A table of films with (11-20) faces that contain arsenic with their minimum direct gap, mean nearest-neighbour distance and ionisation energy

The following table holds 8 films with (11-20) faces that contain arsenic. For each of them the minimum direct gap, mean nearest-neighbour distance and ionisation energy were calculated with PBE, and the program used was the unnamed code.

| crystal | crystal structure | film | minimum direct gap (eV) | mean nearest-neighbour distance (Å) | ionisation energy (eV) |
|---|---|---|---|---|---|
| In4SbAs3(11-20) | P3m1 | 6.7 Å | 0.92 | 2.6859 | 5.053 |
| GaIn3As4(11-20) | R3m | 6.5 Å | 0.76 | 2.5951 | 4.941 |
| In2AsP(11-20) | R3m | 10.7 Å | 0.80 | 2.5888 | 5.010 |
| Ga5In10Sb4As11(11-20) | – | 11 Å, Sb at the surface | 0.60 | 2.5829 | 4.686 |
| GaIn2As3(11-20) | – | 11 Å, As at the surface | 0.66 | 2.5668 | 4.875 |
| AlGa2In2As5(11-20) | R3m | 6.3 Å | 0.68 | 2.5287 | 5.055 |
| In5As4N(11-20) | R3m | 6.3 Å | 0.63 | 2.5077 | 4.873 |
| Al4GaAs4P(11-20) | R3m | 4.0 Å | 2.05 | 2.3855 | 5.611 |

Of all the crystals in the table, Al4GaAs4P(11-20) has the highest ionisation energy, 5.611 eV, and Ga5In10Sb4As11(11-20) the lowest, 4.686 eV. There is a tendency for the ionisation energy and the minimum direct gap to rise together: crystals with a higher ionisation energy usually have a larger minimum direct gap. AlGa2In2As5(11-20) and In2AsP(11-20) go against the tendency. Although the ionisation energy of AlGa2In2As5(11-20) is higher (5.055 eV versus 5.010 eV), its minimum direct gap is smaller than that of In2AsP(11-20) (0.68 eV versus 0.80 eV).